Crystals of space group Cmcm compared by bulk modulus and maximum zone-centre phonon frequency without LO shift

The table below lists the bulk modulus and maximum zone-centre phonon frequency without LO shift of 13 crystals of space group Cmcm, calculated with PBEsol in Quantum ESPRESSO.

| crystal | bulk modulus (GPa) | max. phonon at Γ, no LO shift (cm⁻¹) |
|---|---|---|
| VAlO4 | 114 | 976 |
| VInO4 | 82 | 931 |
| LiTi2N3 | 141 | 790 |
| YGa | 74 | 205 |
| BiCN2F | 76 | 1998 |
| MgSO4 | 71 | 1251 |
| ZrPt | 183 | 194 |
| BaGe | 33 | 190 |
| Al2Cu | 108 | 352 |
| HfNi | 166 | 229 |
| VGaO4 | 104 | 950 |
| CsSrCl3 | 19 | 225 |
| CsLiO | 21 | 807 |

Bulk modulus ranges from 19 GPa for CsSrCl3 up to 183 GPa for ZrPt. Across these crystals, bulk modulus shows no clear dependence on maximum zone-centre phonon frequency without LO shift. Close in maximum zone-centre phonon frequency without LO shift (229 cm⁻¹ vs. 225 cm⁻¹), HfNi and CsSrCl3 still differ clearly in bulk modulus: 166 GPa against 19 GPa.